Calculated volume per atom and density of crystals that contain selenium

For 19 crystals that contain selenium, we calculated the volume per atom and density with HISS, using the unnamed plane-wave code, and gathered the results in the table. The mean atomic mass is simply worked out from the formula, not calculated like the other properties.

| crystal | structure | volume per atom (Å³) | density (g/cm³) | mean atomic mass (u) |
|---|---|---|---|---|
| AlGaIn2Se4 | I-42m | 25.93 | 5.1 | 80.3 |
| Li2Al2SeS3 | C2 | 20.36 | 2.5 | 30.4 |
| Pb2Se3S | Fmm2 | 26.02 | 7.3 | 113.9 |
| InAgSe2 | R-3m | 22.54 | 7.0 | 95.2 |
| ZnInCuSe3 | Cm | 23.92 | 5.6 | 80.1 |
| ZnCd3Se4 | P3m1 | 27.03 | 5.5 | 89.8 |
| PdSe2 | Pa-3 | 19.88 | 7.4 | 88.1 |
| PtSe2 | Pa-3 | 19.14 | 10.2 | 117.7 |
| SnPb3Se4 | C2/m | 28.61 | 7.7 | 132.0 |
| Cu2ZnSnSe4 | I-42m | 23.11 | 5.6 | 78.4 |
| GaAgSe2 | I-42d | 24.73 | 5.6 | 83.9 |
| Pb6Te3Se2S | Pmm2 | 31.47 | 8.0 | 151.3 |
| Zr5Se4 | I4/m | 21.85 | 6.5 | 85.8 |
| ZnGaCuSe3 | Cm | 22.15 | 5.4 | 72.6 |
| Ga2Ag2TeSe3 | C2 | 26.10 | 5.7 | 90.0 |
| Pb2TeSe | Pmmm | 31.70 | 8.1 | 155.2 |
| CdSe | wurtzite | 28.50 | 5.6 | 95.7 |
| TiSe2 | P4_2/mnm | 22.37 | 5.1 | 68.6 |
| NbSe | NiAs type | 17.30 | 8.2 | 85.9 |

Here density and mean atomic mass go hand in hand. Where the density is higher, the mean atomic mass is usually higher too. Not every crystal fits. NbSe has a density of 8.2 g/cm³ and Pb2Se3S one of 7.3 g/cm³, so the density of NbSe is higher. Yet the mean atomic mass of NbSe is lower: 85.9 u against 113.9 u. Despite its heavier atoms, Pb2Se3S falls behind NbSe in density. Each of its atoms occupies 26.02 Å³, against 17.30 Å³ in NbSe, and since density is mean atomic mass divided by volume per atom, this is the whole story. Although the density of Pb2TeSe (8.1 g/cm³) is close to that of NbSe (8.2 g/cm³), the two differ clearly in mean atomic mass: 155.2 u for Pb2TeSe, 85.9 u for NbSe.